## Calculated mean nearest-neighbour distance, work function and band gap of films that contain mercury

The table covers 10 films that contain mercury. Its columns give the mean nearest-neighbour distance, work function and band gap. Every value comes from a calculation with PBE in Quantum ESPRESSO.

\begin{tabular}{lrrrrr}
\hline
crystal & crystal structure & film & mean nearest-neighbour distance (Å) & work function (eV) & band gap (eV) \\
\hline
NaHg(001) & Cmcm & 10.7 Å & 3.1889 & 2.79 & 0.00 \\
SrHg(110) & CsCl type & 8.5 Å & 3.4142 & 2.80 & 0.00 \\
NaHg2(10-10) & P6/mmm & 4.5 Å & 3.1704 & 3.40 & 0.00 \\
LiMgHgPd(110) & F-43m & 4.6 Å & 2.7273 & 3.71 & 0.00 \\
ZnHg2(0001) & – & 7 Å, Hg at the surface & 2.6325 & 3.77 & 0.00 \\
MgHg2(100) & I4/mmm & 3.9 Å & 2.9530 & 3.81 & 0.00 \\
Na6Cu2HgO6(110) & – & 7 Å, Cu at the surface & 2.0748 & 4.25 & 0.00 \\
HgPd2Pt(010) & C2/m & 4.4 Å & 2.7412 & 4.79 & 0.00 \\
Hg3Te2S(110) & – & 14 Å, S at the surface & 2.7170 & 5.25 & 0.00 \\
Cd3Hg2O5(110) & – & 8 Å, Hg at the surface & 2.3324 & 5.42 & 0.00 \\
\hline
\end{tabular}

The mean nearest-neighbour distance ranges from 2.0748 Å for Na6Cu2HgO6(110) to 3.4142 Å for SrHg(110). The work function tends to fall as the mean nearest-neighbour distance rises. It is mostly smaller where the mean nearest-neighbour distance is larger. HgPd2Pt(010) is an exception. Its mean nearest-neighbour distance is larger than that of ZnHg2(0001), 2.7412 Å against 2.6325 Å. Yet its work function is larger, 4.79 eV against 3.77 eV.